We ran MACE-MPA-0 calculations in MACE for 11 films with (100) faces. The table gives the resulting surface energy and mean nearest-neighbour distance for each of them.

```
crystal	crystal structure	film	surface energy (J/m²)	mean nearest-neighbour distance (Å)
CuAuBi(100)	P4/nmm	8.4 Å	0.58	2.7131
Nb2As3P(100)	C2/m	13.8 Å	0.94	2.6062
ZnAl4Ni(100)	I422	6.0 Å	0.98	2.4349
TlNi2S2(100)	I4/mmm	5.6 Å	0.22	2.3896
Ni2Ge(100)	Pnma	10.3 Å	1.28	2.3802
ZrFe2Si2(100)	I4/mmm	5.7 Å	2.35	2.3632
RuWN(100)	P4/nmm	7.1 Å	2.39	2.2079
Zr2HfN3(100)	P2_1/m	16.8 Å	2.34	2.2061
Ga2PN(100)	Pmn2_1	3.5 Å	0.37	1.9658
Ga2O3(100)	Pbcn	14.7 Å	1.12	1.9358
GeSnO4(100)	I-4m2	5.8 Å	0.75	1.9031
```

Of all crystals here, TlNi2S2(100) comes out with the lowest surface energy, 0.22 J/m². At the other end is RuWN(100), with 2.39 J/m². If you sort the crystals by mean nearest-neighbour distance, the surface energy does not rise or fall in any clear pattern. The mean nearest-neighbour distance is almost equal for TlNi2S2(100) (2.3896 Å) and Ni2Ge(100) (2.3802 Å). Their surface energy differs clearly, with 0.22 J/m² against 1.28 J/m².